Maximum zone-centre phonon frequency without LO shift and band gap across crystals of two elements

For 10 crystals of two elements I calculated the maximum zone-centre phonon frequency without LO shift and band gap with vdW-DF2, using SIESTA, and collected the results below.

```
crystal	structure	max. phonon at Γ, no LO shift (cm⁻¹)	band gap (eV)
SiO2	P6_222	1125	5.55
Li3Zn	Fm-3m	379	0.00
YF3	ReO3 type	430	6.90
InF3	ReO3 type	471	2.89
Li3Ag	Fm-3m	364	0.00
Mg2Si	antifluorite	270	0.24
Li3Au	Fm-3m	371	0.00
NaHg2	P6/mmm	136	0.00
ScF3	ReO3 type	461	5.92
Li3Cd	Fm-3m	359	0.00
```

The 3 crystals that contain fluorine have a mean band gap of 5.24 eV, the others one of 0.83 eV. Crystals with a higher maximum zone-centre phonon frequency without LO shift mostly have a larger band gap as well, though not in every case. This does not hold for Li3Zn and Mg2Si, though: the maximum zone-centre phonon frequency without LO shift of Li3Zn is higher (379 cm⁻¹ compared with 270 cm⁻¹), yet its band gap is smaller than that of Mg2Si (0.00 eV compared with 0.24 eV). A further exception: SiO2 has a higher maximum zone-centre phonon frequency without LO shift than YF3 (1125 cm⁻¹ and 430 cm⁻¹), and still its band gap of 5.55 eV is smaller than the 6.90 eV of YF3.